The table below lists the electron affinity, minimum direct gap and ionisation energy of 12 films with (100) faces, which I calculated with r2SCAN+rVV10 in VASP. I did not relax the structures with the method used for these numbers. They were relaxed with PBEsol first.

| crystal | crystal structure | film | electron affinity (eV) | minimum direct gap (eV) | ionisation energy (eV) |
|---|---|---|---|---|---|
| Ga2O3(100) | C2/m | 17.9 Å | 4.530 | 2.9 | 7.4 |
| SiO2(100) | rutile | 6.3 Å | 3.796 | 5.5 | 9.2 |
| AlBN2(100) | Pmn2_1 | 12.7 Å | 2.014 | 3.2 | 5.2 |
| Bi2Se3(100) | Pnma | 5.8 Å | 4.386 | 1.5 | 5.7 |
| SiSn(100) | Ama2 | 8.4 Å, H-capped | 3.525 | 1.2 | 4.8 |
| SnPb4Se5(100) | I4/mmm | 4.3 Å | 3.260 | 1.6 | 4.8 |
| YAgTe2(100) | P-42_1m | 17.3 Å | 4.600 | 0.9 | 5.5 |
| Mg5TeS4(100) | I-4m2 | 8.3 Å | 2.969 | 2.4 | 5.3 |
| Li2SnO3(100) | Cmc2_1 | 10.1 Å | 3.693 | 2.8 | 6.5 |
| Al5As3P2(100) | I-4m2 | 7.9 Å | 4.326 | 1.9 | 5.8 |
| Pb4TeSe2S(100) | I4/mmm | 9.2 Å | 3.697 | 0.6 | 4.3 |
| SnSiO4(100) | P-42_1m | 8.9 Å | 5.287 | 2.5 | 7.8 |

As a rule in this table, a larger minimum direct gap goes together with a higher ionisation energy. AlBN2(100) and Al5As3P2(100) go against this. AlBN2(100) has the larger minimum direct gap of the two, 3.2 eV compared with 1.9 eV, but its ionisation energy, 5.2 eV, is lower than the 5.8 eV of Al5As3P2(100).